**Table of band gaps, crystals of four elements**

Calculated values (PBE, FLEUR MaX-R8.1) of the band gaps are tabulated for 8 crystals of four elements. The crystal structures had been relaxed beforehand with PBEsol. The mean atomic mass requires no calculation beyond the formula.

| crystal | structure | band gap (eV) | mean atomic mass (u) |
|---|---|---|---|
| YAl2InN4 | P4/mmm | 0.9 | 39.2 |
| KAlAgF5 | Pmmm | 3.2 | 33.6 |
| KScTi2O6 | I-42m | 2.1 | 27.6 |
| Co2Ni2SiGe | P-6m2 | 0.0 | 56.0 |
| Mg2Zn3Cd3O8 | P3m1 | 0.4 | 44.4 |
| YHfCu2Si4 | P4mm | 0.0 | 63.4 |
| LiMgGa2Ge2 | P3m1 | 0.0 | 52.7 |
| Cu2BiPS2 | I4/mmm | 0.0 | 71.9 |

Where the band gap is larger, the mean atomic mass is mostly lower. An exception is KAlAgF5: its band gap is larger than that of KScTi2O6 (3.2 eV against 2.1 eV), yet its mean atomic mass is higher (33.6 u against 27.6 u).

With PBE, calculated band gaps usually come out smaller than measured values.